The table below lists the ionisation energy, electron affinity and band gap of 16 films with (001) faces. All values were calculated with PBEsol in the unnamed plane-wave code.

```
crystal        crystal structure                    film  ionisation energy (eV)  electron affinity (eV)  band gap (eV)
Sr2NF(001)                 Fd-3m                  10.6 Å                   2.528                     1.5          0.986
NaSb(001)                 P2_1/c                  11.0 Å                   3.486                     2.7          0.821
Ge(001)                     Cmcm        19.8 Å, H-capped                   4.140                     4.0          0.184
Ca2PN3(001)                 Cmce                  16.8 Å                   4.250                     1.6          2.690
Si(001)                     Cmcm        19.0 Å, H-capped                   4.353                     3.9          0.435
SiGe(001)                   C2/c         4.8 Å, H-capped                   4.848                     3.1          1.767
ZrS2(001)                 P2_1/c                  12.4 Å                   5.438                     4.5          0.972
Li2HIO(001)                 Pnma                   9.7 Å                   5.793                     2.0          3.837
HfO2(001)                 rutile                   9.6 Å                   6.085                     2.1          4.001
KNa2SbS4(001)              I-42m                   3.9 Å                   6.230                     3.8          2.389
LiNbO3(001)                 C2/c                  14.7 Å                   6.243                     3.5          2.767
NiWO4(001)                  P2/c                   9.8 Å                   6.290                     5.9          0.355
Ga2O3(001)                  C2/m                  11.3 Å                   6.827                     5.7          1.147
MoPbO4(001)               I4_1/a                  12.0 Å                   6.989                     4.5          2.507
Hf2SO3(001)                    –  10 Å, S at the surface                   7.006                     4.3          2.685
Ge2SnO6(001)                C2/c                   7.9 Å                   7.202                     6.2          1.037
```

The largest electron affinity in the table belongs to Ge2SnO6(001) (6.2 eV). The smallest electron affinity belongs to Sr2NF(001) (1.5 eV). As a rule, crystals with a higher ionisation energy also have a larger electron affinity, though the tendency is not strict. Compare HfO2(001) with Ge(001): the ionisation energy of HfO2(001) is higher (6.085 eV against 4.140 eV), while its electron affinity is smaller (2.1 eV against 4.0 eV). This runs against the tendency. LiNbO3(001) and ZrS2(001) likewise go against the tendency. Of the two, LiNbO3(001) has the higher ionisation energy (6.243 eV, compared with 5.438 eV for ZrS2(001)), and still its electron affinity of 3.5 eV is smaller than the 4.5 eV of ZrS2(001). Although the ionisation energy of LiNbO3(001) (6.243 eV) is close to that of NiWO4(001) (6.290 eV), their electron affinities are well apart, at 3.5 eV and 5.9 eV.